The table lists the mean nearest-neighbour distance and band gap of 8 crystals that contain arsenic. All values come from calculations with PBEsol0 in VASP.

| crystal | mean nearest-neighbour distance (Å) | band gap (eV) |
|---|---|---|
| Sc6AsN5 (P31m) | 2.12 | 3.4 |
| Ga2CdSiAs4 (I-42m) | 2.40 | 1.9 |
| Be2SiSnSb2As2 (P1) | 2.35 | 1.3 |
| Al6AsN5 (P31m) | 1.93 | 4.7 |
| InCdAsTe (R3m) | 2.65 | 1.1 |
| MgSiAs2 (I-42d) | 2.40 | 2.3 |
| BAs (zinc blende) | 2.05 | 2.4 |
| GaInCdSiAs4 (I-4) | 2.42 | 1.8 |

The table places InCdAsTe at the top in mean nearest-neighbour distance with 2.65 Å and Al6AsN5 at the bottom with 1.93 Å. The mean nearest-neighbour distance and the band gap mostly run in opposite directions: a larger mean nearest-neighbour distance usually comes with a smaller band gap. One exception involves Ga2CdSiAs4 and Be2SiSnSb2As2. The mean nearest-neighbour distance of Ga2CdSiAs4 (2.40 Å) exceeds that of Be2SiSnSb2As2 (2.35 Å), while its band gap (1.9 eV) is larger than that of Be2SiSnSb2As2 (1.3 eV).